Table of films with (10-10) faces with band gap, electron affinity and ionisation energy

The following table holds band gap, electron affinity and ionisation energy of 12 films with (10-10) faces, as computed with HSE06@PBE in GPAW. We take structures that were relaxed beforehand with LDA, not with the method of these calculations.

| crystal | crystal structure | film | band gap (eV) | electron affinity (eV) | ionisation energy (eV) |
|---|---|---|---|---|---|
| CdO(10-10) | – | 12 Å, Cd at the surface | 1.0 | 5.59 | 6.64 |
| SiGe3(10-10) | P6_3mc | 13.6 Å, H-capped | 1.3 | 3.36 | 4.68 |
| MgCd3O4(10-10) | – | 12 Å, Mg at the surface | 1.6 | 4.68 | 6.25 |
| Al4As3N(10-10) | – | 14 Å, N at the surface | 1.7 | 3.44 | 5.14 |
| AlInS3(10-10) | P6_3/mmc | 13.5 Å | 1.8 | 4.34 | 6.17 |
| Ga3As2P(10-10) | – | 10 Å, P at the surface | 1.9 | 3.60 | 5.55 |
| CdTe(10-10) | wurtzite | 3.9 Å | 2.5 | 3.13 | 5.68 |
| AlP(10-10) | wurtzite | 16.6 Å | 2.6 | 3.58 | 6.13 |
| Al2GaInO6(10-10) | P-3m1 | 10.9 Å | 3.4 | 3.72 | 7.10 |
| SiC(10-10) | wurtzite | 8.0 Å, H-capped | 3.9 | 1.66 | 5.61 |
| AlN(10-10) | wurtzite | 10.7 Å | 4.0 | 2.56 | 6.52 |
| Cs2ZrF6(10-10) | P-3m1 | 16.1 Å | 8.5 | 0.54 | 9.03 |

Cs2ZrF6(10-10) has the largest band gap in the table, at 8.5 eV, and CdO(10-10) the smallest, at 1.0 eV. The table shows the band gap mostly running against the electron affinity: larger electron affinity, smaller band gap. Al2GaInO6(10-10) and SiGe3(10-10) do not fit the tendency. With the larger electron affinity (3.72 eV against 3.36 eV), Al2GaInO6(10-10) still has the larger band gap (3.4 eV against 1.3 eV).